Computed values of degree of spin polarisation near the Fermi level and net spin moment per atom for crystals that contain ruthenium

The table below lists the degree of spin polarisation near the Fermi level and net spin moment per atom of 10 crystals that contain ruthenium, all calculated with PBEsol in the unnamed code. These results do not show that every crystal listed can be made. Some of them have so far existed only on paper.

| crystal | degree of spin polarisation (%) | net moment per atom (μB) |
|---|---|---|
| ScAl2RuO6 (R3) | 99.48 | 0.100 |
| Sr2HfRuO6 (I4/m) | 94.23 | 0.200 |
| Sr2NbRuO6 (I4/m) | 72.49 | 0.099 |
| KMnRuAs2 (I-4m2) | 47.81 | 0.470 |
| FeRuSb2O6 (R3) | 29.68 | 0.385 |
| CoPtIrRu (P4mm) | 27.29 | 0.399 |
| Ca2ScRuO6 (Fm-3m) | 18.85 | 0.215 |
| Sr2LiRuO6 (I4/m) | 17.56 | 0.034 |
| MnRuGe (P6_3/mmc) | 9.79 | 0.870 |
| BaCaRuBO6 (F-43m) | 6.07 | 0.114 |

The net spin moment per atom ranges from 0.034 μB for Sr2LiRuO6 up to 0.870 μB for MnRuGe. There is no obvious tendency connecting net spin moment per atom and degree of spin polarisation near the Fermi level in this table, so one cannot be used to guess the other.